This table gathers 14 films with (110) faces and gives the mean nearest-neighbour distance and surface energy of each, as PET-OMAD-S predicts them in UPET 0.3.1.

```
crystal       crystal structure    film  mean nearest-neighbour distance (Å)  surface energy (J/m²)
CdTe(110)           zinc blende  11.7 Å                               2.7753                  0.262
NaBi(110)                P4/mmm   9.7 Å                               3.2533                  0.281
ZnTe(110)           zinc blende   6.4 Å                               2.5874                  0.338
CaBi2(110)                 Cmcm   9.1 Å                               3.1608                  0.533
LiMg2Ga(110)            Heusler   9.2 Å                               2.8345                  0.619
Sn(110)                I4_1/amd   8.4 Å                               2.9737                  0.620
LiPd2Sn(110)            Heusler   4.5 Å                               2.6654                  0.953
IrSn2(110)             fluorite   9.0 Å                               2.6795                  0.994
LuAuSn(110)        half-Heusler  11.8 Å                               2.8023                  1.232
HfFeSe(110)        half-Heusler  10.1 Å                               2.4172                  1.332
CuAg(110)                P4/nmm   4.0 Å                               2.4775                  1.392
TiAlCu2(110)               P4mm  10.3 Å                               2.4877                  1.692
HfC(110)            zinc blende  10.6 Å                               2.1231                  2.002
TaWMo(110)                 I4mm   9.0 Å                               2.6532                  3.115
```

The table shows an opposing tendency: a larger mean nearest-neighbour distance usually goes with a lower surface energy. The trend does not hold for LuAuSn(110) and ZnTe(110). The mean nearest-neighbour distance of LuAuSn(110) (2.8023 Å) exceeds that of ZnTe(110) (2.5874 Å), while the surface energy of LuAuSn(110) (1.232 J/m²) is higher than the 0.338 J/m² of ZnTe(110). Between HfC(110), at 2.1231 Å, and NaBi(110), at 3.2533 Å, lie the mean nearest-neighbour distances of all the other crystals. The mean nearest-neighbour distance barely separates LiPd2Sn(110) (2.6654 Å) from TaWMo(110) (2.6532 Å). The surface energy does, with 0.953 J/m² against 3.115 J/m².